Here we look at 9 crystals of space group P4/nmm that contain fluorine. Their density, lattice parameter c, minimum optical phonon frequency and maximum zone-centre phonon frequency without LO shift were calculated with PET-OMat-S in UPET and are given in the table.

```
crystal	density (g/cm³)	c (Å)	min. optical phonon at Γ (cm⁻¹)	max. phonon at Γ, no LO shift (cm⁻¹)
CaClF	2.96	6.906	123.63	327.7
SrClF	3.85	7.049	99.30	295.6
SmCoPF	7.41	8.487	86.70	374.1
BaClF	4.37	7.366	76.98	269.8
CaFeSbF	5.41	9.891	69.01	423.4
PbClF	6.86	7.416	36.45	282.3
MnPbPF	7.47	8.535	31.32	586.9
SnClF	4.73	7.491	-71.51	275.4
SrAgOF	5.98	8.702	-142.91	360.8
```

The highest minimum optical phonon frequency belongs to CaClF (123.63 cm⁻¹). The lowest minimum optical phonon frequency belongs to SrAgOF (-142.91 cm⁻¹). On the whole, the lattice parameter c goes down as the minimum optical phonon frequency goes up: where the minimum optical phonon frequency is higher, the lattice parameter c tends to be smaller. The tendency does not hold everywhere. Compare CaFeSbF and SnClF: the minimum optical phonon frequency is 69.01 cm⁻¹ for CaFeSbF and -71.51 cm⁻¹ for SnClF, while the lattice parameter c is 9.891 Å for CaFeSbF and 7.491 Å for SnClF, so the lattice parameter c of CaFeSbF is larger. The series CaClF 123.63 cm⁻¹, SrClF 99.30 cm⁻¹, BaClF 76.98 cm⁻¹ swaps one element for the next one down its group, and each step lowers the minimum optical phonon frequency.

When a phonon frequency in this table has a minus sign, it is an imaginary frequency. That is a sign that the structure, as given, is not stable.